We calculated the net spin moments per atom for 8 crystals of three elements with WC in FLEUR. The results are given in the table. The structures used here had first been relaxed with a different method, r2SCAN. The mean atomic mass needed no calculation of the kind described above, since it followed from the formula alone.

```
crystal            net moment per atom (μB)  mean atomic mass (u)
Fe3NiB2 (Cmcm)                         0.95                 41.31
MnCu2Sn (Cmcm)                         0.88                 75.19
Al2Ni3Pt3 (Fmmm)                       0.15                101.91
MnBeSe2 (P-4m2)                        1.25                 55.47
Fe3Pd3Pt2 (P-4m2)                      1.35                109.62
HfV3Co4 (Im-3m)                        0.85                 70.88
Hf3VCo4 (Im-3m)                        0.63                102.77
AlFeCo2 (Heusler)                      1.24                 50.17
```

The net spin moment per atom was largest for Fe3Pd3Pt2 and smallest for Al2Ni3Pt3, with values of 1.35 μB and 0.15 μB. In this table, the net spin moment per atom and the mean atomic mass showed no clear relation to each other. The 3 crystals that contain iron had a mean net spin moment per atom of 1.18 μB, against 0.75 μB for the rest.